## Outward shift of the neighbours and maximum shift of a host atom of point defects in crystals that contain germanium

Below are 14 point defects in crystals that contain germanium. For each, the outward shift of the neighbours and maximum shift of a host atom are given. The values come from MACE-MPA-0+D3(BJ) calculations in MACE.

| crystal | crystal structure | defect | mean outward shift of neighbours (Å) | max. shift of a host atom (Å) |
|---|---|---|---|---|
| CdCu2GeTe4 | C2 | Te vacancy (site 1 of 2), +0.75% biaxial strain in the (110) plane, cell of 31 atoms | 0.35 | 0.766 |
| Hf3GeO8 | C2 | O vacancy (site 2 of 4), cell of 23 atoms | −0.09 | 0.502 |
| SiGe2SnO8 | Cmm2 | O vacancy (next to 1 Ge, 1 Si and 1 Sn), cell of 23 atoms | −0.05 | 0.396 |
| SiGeO4 | P-42_1m | O vacancy (next to 1 Ge and 2 Si), cell of 23 atoms | 0.03 | 0.371 |
| Hf2SiGeO8 | I-4 | Si-on-Hf antisite (site 1 of 2), cell of 24 atoms | −0.08 | 0.305 |
| Zn4Si3GeN8 | P1 | N vacancy (site 2 of 8), cell of 31 atoms | −0.11 | 0.297 |
| Sr3GeO5 | P-43m | Ge vacancy, cell of 35 atoms | 0.27 | 0.272 |
| SiGe5N8 | Pm | N vacancy (site 1 of 8), cell of 27 atoms | −0.10 | 0.237 |
| HfGeSn2O8 | Pm | Sn vacancy (site 1 of 2), cell of 23 atoms | 0.07 | 0.213 |
| Mg2SiGeO6 | R3 | Mg vacancy (site 1 of 2), cell of 39 atoms | 0.06 | 0.192 |
| Ge3N4 | I-43d | N vacancy, cell of 27 atoms | −0.08 | 0.169 |
| SiGe3O8 | C2 | Si-on-Ge antisite (site 1 of 2), cell of 24 atoms | −0.12 | 0.142 |
| Mg2Ge | antifluorite | Mg vacancy, cell of 23 atoms | 0.00 | 0.116 |
| Ti2Pt2SiGe | R3m | Ti-on-Pt antisite (next to 3 Ge, 1 Si and 4 Ti), cell of 24 atoms | 0.00 | 0.037 |

The outward shift of the neighbours ranges from −0.12 Å for the Si-on-Ge antisite in SiGe3O8 to 0.35 Å for the Te vacancy in CdCu2GeTe4. In this table the outward shift of the neighbours and the maximum shift of a host atom show no clear relation. For the 3 crystals that contain nitrogen, the outward shift of the neighbours averages −0.10 Å. The remaining crystals average 0.04 Å.